The table lists the density and mean nearest-neighbour distance of 16 crystals that contain niobium, as calculated with MACE-MPA-0+D3(BJ) in MACE 0.3.16. The mean atomic mass is not a result of the calculations but follows directly from the formula.

```
crystal      structure  density (g/cm³)  mean nearest-neighbour distance (Å)  mean atomic mass (u)
LuNbP2I2            Pm             5.78                                 2.65                 97.27
NbAs            I4_1md             8.23                                 2.59                 83.91
TaNbV2Se10          Cm             5.15                                 2.33                 83.25
Ta3NbN4O4           Cm             7.62                                 1.96                 62.98
Nb2BiSbCl16         C2             3.11                                 2.39                 54.19
TaNbO5            C2/m             5.92                                 1.95                 50.55
LaNbO4            C2/c             5.84                                 1.99                 49.30
LaNbO4           P-4m2             6.58                                 2.20                 49.30
Sc2TaNbN4O2       Amm2             4.63                                 1.94                 45.18
K2TaNbO6           R3m             5.69                                 2.12                 44.80
Sr2ScNbO6       P4/mmm             5.01                                 2.15                 40.91
SrLi2TaNbO7       I4mm             5.60                                 2.04                 40.61
Li2TaNbO6         C2/c             5.33                                 2.00                 38.37
ScNbO4            P2/c             4.73                                 1.96                 33.64
NbVO5             Pnma             3.10                                 1.79                 31.98
Na2NbAsO6          R32             3.69                                 1.86                 30.98
```

Crystals with a larger mean nearest-neighbour distance tend to have a higher mean atomic mass as well. Against this trend, the mean atomic mass of Sr2ScNbO6 (40.91 u) is lower than that of Ta3NbN4O4 (62.98 u), even though the mean nearest-neighbour distance of Sr2ScNbO6 (2.15 Å) is larger than that of Ta3NbN4O4 (1.96 Å). Among the crystals listed, LuNbP2I2 has the largest mean nearest-neighbour distance, at 2.65 Å, and NbVO5 the smallest, at 1.79 Å.